Calculated surface energy and electron affinity for films with (001) faces that contain oxygen

I ran WC calculations in SIESTA for 9 films with (001) faces that contain oxygen, and the table gives the resulting surface energy and electron affinity.

| crystal | crystal structure | film | surface energy (J/m²) | electron affinity (eV) |
|---|---|---|---|---|
| LaNbO4(001) | I4_1/a | 11.5 Å | 0.77 | 3.027 |
| La4Y2O9(001) | C2/m | 8.8 Å | 0.74 | 0.775 |
| WPbO4(001) | I4_1/a | 11.9 Å | 0.32 | 4.052 |
| LiAlO2(001) | P4_12_12 | 4.7 Å | 1.84 | 2.648 |
| CO2(001) | P4_12_12 | 9.9 Å | -0.15 | 3.597 |
| Ba2SnO4(001) | I4/mmm | 13.4 Å | 0.63 | 0.927 |
| CrO2(001) | P4_2/mnm | 5.8 Å | 1.54 | 5.510 |
| BaO(001) | rock salt | 11.0 Å | 0.50 | 0.307 |
| SnO2(001) | rutile | 6.4 Å | 1.80 | 6.300 |

I could not see any clear link between the electron affinity and the surface energy in these results. In terms of electron affinity, SnO2(001) was at the top with 6.300 eV and BaO(001) at the bottom with 0.307 eV.